# Elastic constant C44 and elastic constant C12 of crystals of space group Pm-3m

Here we turn to 11 crystals of space group Pm-3m, whose elastic constant C44 and elastic constant C12 were calculated with MACE-MPA-0. All calculations were made in MACE, and the table below sets out the results.

```
crystal   C44 (GPa)  C12 (GPa)
Hf3VN4        119.0     165.11
Sc3AlN         92.5      62.19
LaB6           77.2      94.18
Sc3AlO         74.1      57.08
Sc3InO         73.6      62.60
Ca3PbO         47.7      32.85
Sr3PbO         38.5      26.30
Sr3SiO         36.8      22.48
Ba3PbO         20.5      21.27
Ba4Se3O        20.3      19.12
BaCd3Te4       10.8      17.77
```

The elastic constant C12 tends to follow the elastic constant C44. Crystals whose elastic constant C44 is higher mostly show a higher elastic constant C12, though not in every case. The tendency does not hold for Sc3AlN and LaB6. Here the crystal with the higher elastic constant C44, Sc3AlN (92.5 GPa against 77.2 GPa), has the lower elastic constant C12: 62.19 GPa against 94.18 GPa.